Densities of states near the Fermi level of 14 crystals that contain germanium, from AM05 calculations in VASP 6.6.1. Before these calculations, all structures were relaxed with r2SCAN. Unlike the other columns, mean atomic mass follows directly from the formula.

| crystal | structure | DOS within 0.2 eV of the Fermi level (states/eV per atom) | mean atomic mass (u) |
|---|---|---|---|
| Si4Ge3SnC2 | Cm | 0.06 | 47.30 |
| Si6GeC | Cm | 0.09 | 31.64 |
| WSiGe | Cm | 0.14 | 94.85 |
| Ge2Sn3 | R-3m | 0.17 | 100.28 |
| Ge2C3 | R-3m | 0.19 | 36.26 |
| CoPtSiGe | Pmn2_1 | 0.24 | 88.68 |
| NiGe | Pnma | 0.32 | 65.66 |
| Ni2Pd2SiGe3 | Pm | 0.36 | 72.03 |
| Ti2SiGe3 | C2 | 0.37 | 56.95 |
| GeC | WC type | 0.38 | 42.32 |
| Ta2Ge2SnC | I-4m2 | 0.62 | 106.31 |
| V2Ge2SnC | I-4m2 | 0.65 | 62.98 |
| Mn2SiGe | P2_1 | 0.85 | 52.65 |
| SrGeCO | P3m1 | 0.96 | 47.06 |

- In this table, density of states near the Fermi level does not follow mean atomic mass in any clear way.
- Despite close mean atomic mass values of 47.30 u and 47.06 u, Si4Ge3SnC2 and SrGeCO differ clearly in density of states near the Fermi level: 0.06 states/eV per atom and 0.96 states/eV per atom.
- SrGeCO has the highest density of states near the Fermi level (0.96 states/eV per atom), and Si4Ge3SnC2 has the lowest density of states near the Fermi level (0.06 states/eV per atom).